Surface energy and mean nearest-neighbour distance for a set of films that contain oxygen

The surface energy and mean nearest-neighbour distance in the following table are calculated values. They were obtained with PET-OMat-S in UPET for 13 films that contain oxygen.

| crystal | crystal structure | film | surface energy (J/m²) | mean nearest-neighbour distance (Å) |
|---|---|---|---|---|
| MgO(110) | rock salt | 4.5 Å | 2.27 | 2.077 |
| TaCrO4(100) | Cmmm | 6.5 Å | 1.58 | 1.890 |
| LiAlO2(001) | P4_12_12 | 6.3 Å | 1.55 | 1.746 |
| MoO2(001) | P4_2/mnm | 6.4 Å | 1.45 | 1.892 |
| Y2O3(0001) | R-3c | 7.5 Å | 1.30 | 2.164 |
| FeSiO3(001) | C2/c | 9.9 Å | 1.23 | 1.705 |
| Gd2O3(0001) | R-3c | 5.0 Å | 1.07 | 2.156 |
| Ti3O5(001) | Cmcm | 5.0 Å | 0.95 | 1.865 |
| SrBi2O6(11-20) | P-31m | 11.1 Å | 0.92 | 2.155 |
| TiO2(010) | Pbca | 13.9 Å | 0.83 | 1.873 |
| EuMnO2(11-20) | R-3m | 3.4 Å | 0.59 | 2.073 |
| Pb2O3(010) | P2_1/c | 11.5 Å | 0.53 | 2.184 |
| MnZnSO(11-20) | P3m1 | 7.3 Å | 0.43 | 2.046 |

In this table, the mean nearest-neighbour distance and the surface energy show no clear relation. Compare MgO(110) and EuMnO2(11-20). Their mean nearest-neighbour distance is almost equal, at 2.077 Å and 2.073 Å, while the surface energy is 2.27 J/m² for MgO(110) and 0.59 J/m² for EuMnO2(11-20). The surface energy ranges from 0.43 J/m² for MnZnSO(11-20) to 2.27 J/m² for MgO(110).